A comparison of minimum direct gap, mean nearest-neighbour distance, surface energy and electron affinity in films that contain zirconium

The table below lists the minimum direct gap, mean nearest-neighbour distance, surface energy and electron affinity of 10 films that contain zirconium. All values were calculated with r2SCAN in VASP.

```
crystal,crystal structure,film,minimum direct gap (eV),mean nearest-neighbour distance (Å),surface energy (J/m²),electron affinity (eV)
ZrHfSe4(11-20),R-3m,4.9 Å,0.59,2.62,-0.1,4.7
ZrSnS4(110),Imma,7.7 Å,1.19,2.44,0.4,5.2
ZrSeS(110),Imma,10.7 Å,0.88,2.52,0.5,5.2
ZrS2(100),Pca2_1,9.6 Å,1.68,2.47,1.0,3.0
ZrHfTi2O8(010),Imm2,10.1 Å,2.18,1.92,1.0,5.3
ZrSO(100),P4/nmm,5.4 Å,1.98,2.28,1.1,3.9
ZrHfO4(110),I4_1/a,7.1 Å,4.15,2.01,1.2,2.0
ZrSiC2(11-20),R3m,9.9 Å,1.11,1.93,1.3,2.7
SrZrO3(100),Pnma,8.7 Å,4.05,2.12,1.3,2.0
ZrO2(110),I4_1/amd,5.7 Å,4.41,1.97,1.6,2.5
```

- The surface energy ranges from -0.1 J/m² for ZrHfSe4(11-20) up to 1.6 J/m² for ZrO2(110).
- As a rough trend, the electron affinity is smaller for crystals whose surface energy is higher.
- An exception is ZrHfTi2O8(010): its surface energy is higher than that of ZrHfSe4(11-20) (1.0 J/m² against -0.1 J/m²), yet its electron affinity is larger (5.3 eV against 4.7 eV).
- A mean surface energy of 1.2 J/m² is found for the 5 crystals that contain oxygen, while the other crystals have a mean of 0.6 J/m².